Table contents: mean nearest-neighbour distance, layer spacing and energy above the bulk of 10 sheets that contain sulfur, from MACE-MPA-0+D3(BJ) calculations performed with MACE 0.3.16.

| crystal | form | mean nearest-neighbour distance (Å) | layer spacing (Å) | energy above the bulk (J/m²) |
|---|---|---|---|---|
| NbReWS6 | 2 layers | 2.4115 | 6.0530 | 0.568 |
| MoSeS | 5 layers | 2.4486 | 6.2945 | 0.564 |
| W3Se2S4 | 4 layers | 2.4350 | 6.2485 | 0.534 |
| W2SeS3 | 2 layers | 2.4268 | 6.2042 | 0.519 |
| WS2 | 4 layers | 2.4087 | 6.1178 | 0.489 |
| Sb4Se5S | 2 layers | 2.6468 | 6.1379 | 0.468 |
| TiS5 | 3 layers | 2.2465 | 6.5547 | 0.371 |
| GaInS2 | 4 layers | 2.4495 | 8.0011 | 0.366 |
| InS | 3 layers | 2.5341 | 8.3152 | 0.332 |
| SiS2 | 2 layers | 2.1378 | 6.3192 | 0.276 |

The data show a general trend of layer spacing falling with increasing energy above the bulk. Compared with WS2, MoSeS has a higher energy above the bulk (0.564 J/m² against 0.489 J/m²), while its layer spacing is larger (6.2945 Å against 6.1178 Å). A further deviation occurs for W3Se2S4 and Sb4Se5S. With energy above the bulk values of 0.534 J/m² and 0.468 J/m², W3Se2S4 has the higher energy above the bulk, yet its layer spacing (6.2485 Å) is larger than that of Sb4Se5S (6.1379 Å). Mean energy above the bulk: 0.527 J/m² for the 4 crystals that contain tungsten, 0.396 J/m² for the rest.